The table below lists work function and density of states near the Fermi level for 9 films that contain niobium. All values are calculated, using PBE in SIESTA. The structures were relaxed with PBEsol before these calculations.

<table>
<tr><th>crystal</th><th>crystal structure</th><th>film</th><th>work function (eV)</th><th>DOS within 0.2 eV of the Fermi level (states/eV per atom)</th></tr>
<tr><td>NbGa3(100)</td><td>I4/mmm</td><td>9.4 Å</td><td>4.22</td><td>0.47</td></tr>
<tr><td>TiNbN2(001)</td><td>I4_1/amd</td><td>8.6 Å</td><td>2.75</td><td>0.49</td></tr>
<tr><td>Hf5NbN6(100)</td><td>C2/m</td><td>4.7 Å</td><td>3.24</td><td>0.55</td></tr>
<tr><td>TaNb2CN2(010)</td><td>Imm2</td><td>6.6 Å</td><td>2.82</td><td>0.56</td></tr>
<tr><td>NbAl3(100)</td><td>–</td><td>8 Å, Al at the surface</td><td>4.07</td><td>0.60</td></tr>
<tr><td>Ta2NbRu3(110)</td><td>P4/mmm</td><td>8.6 Å</td><td>4.18</td><td>0.62</td></tr>
<tr><td>TaNb3N4(11-20)</td><td>P-6m2</td><td>5.9 Å</td><td>3.56</td><td>0.67</td></tr>
<tr><td>NbCu(10-10)</td><td>NiAs type</td><td>13.8 Å</td><td>4.56</td><td>0.70</td></tr>
<tr><td>YNbPd(110)</td><td>I4mm</td><td>4.6 Å</td><td>2.35</td><td>1.10</td></tr>
</table>

In this set, density of states near the Fermi level and work function look unrelated.